Crystals of space group P4/mmm that contain fluorine with their computed density and volume per atom

Listed are 13 crystals of space group P4/mmm that contain fluorine together with their density and volume per atom. The numbers come from calculations with PBE, run in VASP. Keep in mind that the mean atomic mass is simply worked out from the formula and is not an output of the calculations.

| crystal | density (g/cm³) | volume per atom (Å³) | mean atomic mass (u) |
|---|---|---|---|
| Lu3Hf2F | 10.85 | 23.0 | 150.1 |
| Tb2PbF | 7.70 | 29.3 | 136.0 |
| La2TiF | 6.06 | 23.6 | 86.2 |
| Ba2NF | 5.41 | 23.6 | 76.9 |
| Hf2SiOF2 | 8.70 | 14.0 | 73.2 |
| ZnAuF3 | 5.80 | 18.3 | 63.9 |
| PrAlF | 4.27 | 24.2 | 62.3 |
| BaAgF3 | 3.96 | 25.3 | 60.4 |
| MoF | 7.36 | 13.0 | 57.5 |
| LaScF2 | 2.86 | 32.2 | 55.5 |
| DyBe2F2 | 5.56 | 13.1 | 43.7 |
| Be3CdF | 3.80 | 13.9 | 31.7 |
| Na6H5F | 1.62 | 13.9 | 13.5 |

The highest density in the table belongs to Lu3Hf2F, at 10.85 g/cm³. At the other end, Na6H5F has the lowest density, at 1.62 g/cm³. As a rough rule in this set, the higher the mean atomic mass, the higher the density, with some pairs breaking the pattern. Ba2NF runs against this trend. Its mean atomic mass is higher than that of MoF (76.9 u against 57.5 u), yet its density is lower (5.41 g/cm³ against 7.36 g/cm³). Ba2NF is the less dense of the two even though its atoms are heavier than those of MoF. The reason is that they take up more room, 23.6 Å³ per atom against 13.0 Å³, and density is mean atomic mass divided by volume per atom.